For this part of the report we calculated the ionisation energy, surface energy relative to the bulk and H2, band gap and electron affinity of 6 films with (110) faces using LDA in CP2K 2026.2, and the results are collected in the table.

```
crystal,crystal structure,film,ionisation energy (eV),surface energy against bulk and H2 (J/m²),band gap (eV),electron affinity (eV)
SiGe2Sn(110),I-42d,"6.3 Å, H-capped",4.52,0.16,1.453,3.07
GeSn(110),zinc blende,"6.5 Å, H-capped",4.45,0.26,1.115,3.34
SiGe(110),zinc blende,"15.7 Å, H-capped",4.22,0.06,0.802,3.42
Ge(110),Ia-3,"7.3 Å, H-capped",4.13,0.10,0.704,3.43
Si(110),diamond,"17.4 Å, H-capped",4.59,-0.01,0.778,3.81
Sn(110),diamond,"11.8 Å, H-capped",4.50,0.34,0.511,3.99
```

Sn(110) comes out with the highest surface energy relative to the bulk and H2 in the table, 0.34 J/m², while Si(110) has the lowest, -0.01 J/m². In this table we could not see any clear relation between the surface energy relative to the bulk and H2 and the ionisation energy.